### Calculated band gap and volume per atom for crystals of space group I-42m

I ran PBEsol calculations in VASP 6.6.1 for 8 crystals of space group I-42m. The table gives their band gap and volume per atom. The mean atomic mass is simply taken from the composition.

| crystal | mean atomic mass (u) | band gap (eV) | volume per atom (Å³) |
|---|---|---|---|
| ZrGe3O8 | 36.43 | 1.871 | 10.037 |
| LaYSc2O6 | 41.37 | 3.234 | 12.556 |
| La2MoO6 | 52.20 | 3.564 | 16.200 |
| HfMnCu2S4 | 61.09 | 0.750 | 19.389 |
| Cu3SbSe4 | 78.54 | 0.000 | 22.200 |
| ZnAg2SnTe4 | 113.78 | 0.000 | 31.210 |
| MnTl2GeTe4 | 130.84 | 0.000 | 29.360 |
| ZnCdHg2Te4 | 136.17 | 0.000 | 32.715 |

The mean band gap is 2.890 eV for the 3 crystals that contain oxygen. It is 0.150 eV for all others. Crystals with a larger band gap mostly have a smaller volume per atom. It is a tendency, not a strict rule. Compare La2MoO6 with ZrGe3O8. La2MoO6 has the larger band gap of the two, 3.564 eV against 1.871 eV. Its volume per atom is still larger, 16.200 Å³ against 10.037 Å³.

PBEsol usually underestimates band gaps compared with measurements.